Using Quantum ESPRESSO and PBE, the density and volume per atom were calculated for 18 crystals that contain titanium, as listed in the table below. The mean atomic mass in the table is not a calculated result. It follows directly from the formula.

| crystal | mean atomic mass (u) | density (g/cm³) | volume per atom (Å³) |
|---|---|---|---|
| TiTaN2 (P-6m2) | 64.21 | 10.25 | 10.405 |
| Zr2TiWN4 (P4/mmm) | 58.77 | 8.84 | 11.044 |
| TiNbAl2 (I-4m2) | 48.68 | 4.87 | 16.615 |
| ZrTi3O8 (P3m1) | 30.23 | 1.92 | 26.191 |
| TiMo2 (I4/mmm) | 79.92 | 8.39 | 15.826 |
| Ti2GaCu (P4/mmm) | 57.25 | 6.33 | 15.029 |
| TiSiO4 (P2) | 23.32 | 2.33 | 16.650 |
| ZrHfTi2Pb4O12 (Imm2) | 69.31 | 8.12 | 14.177 |
| ZrHfTi2N4 (Cmmm) | 52.68 | 8.03 | 10.902 |
| TiSiO4 (P321) | 23.32 | 2.03 | 19.109 |
| TiPdSi2 (Pmn2_1) | 52.61 | 5.98 | 14.610 |
| TiTa5C6 (Pmmm) | 85.39 | 12.84 | 11.045 |
| Sr2CaTi2O7 (I4mm) | 35.25 | 4.55 | 12.872 |
| TiTaCN (P4/mmm) | 63.71 | 10.13 | 10.443 |
| Ti3GeO8 (Cm) | 28.69 | 4.00 | 11.906 |
| TiNbAl2Ru4 (P4/mmm) | 74.88 | 8.59 | 14.476 |
| BaTiS3 (P6_3/mmc) | 56.28 | 4.01 | 23.298 |
| Sr2TiRuO6 (I4/m) | 42.02 | 5.71 | 12.224 |

Crystals with a larger volume per atom mostly have a lower density. It does not hold for TiMo2 and Ti3GeO8. Here the crystal with the larger volume per atom, TiMo2 (15.826 Å³ against 11.906 Å³), is also the one whose density is higher (8.39 g/cm³ against 4.00 g/cm³).

The higher density of TiMo2 comes from its heavier atoms, at 79.92 u on average against 28.69 u for Ti3GeO8. This outweighs the larger volume per atom of TiMo2, since density is simply mean atomic mass divided by volume per atom. ZrHfTi2N4 and TiTa5C6 have nearly the same volume per atom (10.902 Å³ and 11.045 Å³) but clearly different densities (8.03 g/cm³ and 12.84 g/cm³). For the 4 crystals that contain nitrogen, the mean volume per atom is 10.698 Å³, while the other crystals average 16.002 Å³. Calculations of this type leave open whether every one of these crystals can be made, and some have only ever existed on paper.